The elastic constant C11, bulk modulus and mean nearest-neighbour distance of crystals of four elements

Each of the 20 crystals of four elements below appears with its elastic constant C11, bulk modulus and mean nearest-neighbour distance. The values come from calculations with PET-OMat-S in UPET 0.3.1.

```
crystal              C11 (GPa)  bulk modulus (GPa)  mean nearest-neighbour distance (Å)
CsSnI2Cl (P4/mmm)        39.24                17.9                               3.2306
CsLu2AsC (P4mm)          65.96                29.2                               2.6764
Zn2CdHgTe4 (I-4)         52.34                37.9                               2.7308
SnPbSbN (P3m1)           78.77                38.3                               2.4515
AlIn2SbAs4 (P3m1)        65.54                44.4                               2.6331
Ga3In3Sb2As4 (P3m1)      80.66                46.7                               2.6198
Al4InSb2As3 (R3m)        99.20                54.4                               2.5635
LiMgPdSn (F-43m)         89.33                73.1                               2.8180
Mn3Fe3Sn2N2 (P-4m2)     164.12                94.2                               2.1241
AlB2AsP2 (I-4m2)        227.08               117.3                               2.0965
Zr2Co2SbAs (R3m)        228.63               128.3                               2.5323
AlInAu2O4 (R-3m)        177.88               135.9                               2.0715
Ti2AlPt2P (R3m)         209.62               137.5                               2.5471
Ni2PtRu2Si10 (R3m)      186.81               147.8                               2.3892
TiNbSiC (R3m)           245.95               164.7                               2.2940
AlFe2SbO6 (R3)          309.72               171.8                               1.9810
TiPtRuSi2 (I-4m2)       263.86               181.8                               2.4644
Al6NiPtRh4 (P4/mmm)     262.33               181.9                               2.5857
CaMgTa2N4 (I-4m2)       474.14               216.4                               2.2078
VCrMo4N6 (P3m1)         493.83               314.8                               2.1275
```

A higher bulk modulus usually goes with a higher elastic constant C11, although the trend is not strict. One exception involves Ni2PtRu2Si10 and Zr2Co2SbAs. Although Ni2PtRu2Si10 has the higher bulk modulus, with 147.8 GPa against 128.3 GPa, its elastic constant C11 of 186.81 GPa is lower than that of Zr2Co2SbAs, 228.63 GPa. Averaged over the 4 crystals that contain nitrogen, the elastic constant C11 comes to 302.71 GPa, compared with 162.76 GPa for the rest. CsSnI2Cl has the lowest elastic constant C11 of the set and VCrMo4N6 the highest, with 39.24 GPa and 493.83 GPa.